A survey of ionisation energy, mean nearest-neighbour distance, minimum direct gap and electron affinity in films that contain oxygen

All entries in the table below, the ionisation energy, mean nearest-neighbour distance, minimum direct gap and electron affinity of 7 films that contain oxygen, are results of calculations with revPBE performed in SIESTA.

```
crystal        crystal structure                    film  ionisation energy (eV)  mean nearest-neighbour distance (Å)  minimum direct gap (eV)  electron affinity (eV)
TiO2(001)                 rutile                   5.9 Å                     6.7                                1.803                      2.7                    4.01
HfGeO4(10-10)             P6_3mc                   5.2 Å                     5.4                                1.809                      1.2                    4.20
Nb2O5(100)                  C2/m                  19.4 Å                     5.5                                1.873                      1.7                    4.27
HfO2(100)               P4_2/nmc                   7.2 Å                     5.8                                2.028                      3.9                    1.91
In2O3(0001)                 R-3c                   4.9 Å                     5.6                                2.081                      1.3                    4.35
Ag6SeO2(111)                   –  8 Å, Se at the surface                     5.2                                2.185                      0.9                    4.36
NaBiO2(001)                 C2/c                   7.2 Å                     4.0                                2.281                      1.3                    2.62
```

On the whole, the mean nearest-neighbour distance is smaller in crystals whose ionisation energy is higher, although not in every case. The tendency breaks down for HfO2(100) and HfGeO4(10-10): HfO2(100) has the higher ionisation energy of the two (5.8 eV against 5.4 eV), yet its mean nearest-neighbour distance (2.028 Å) is larger than that of HfGeO4(10-10) (1.809 Å). Of the crystals in the table, NaBiO2(001) has the largest mean nearest-neighbour distance, at 2.281 Å, and TiO2(001) the smallest, at 1.803 Å.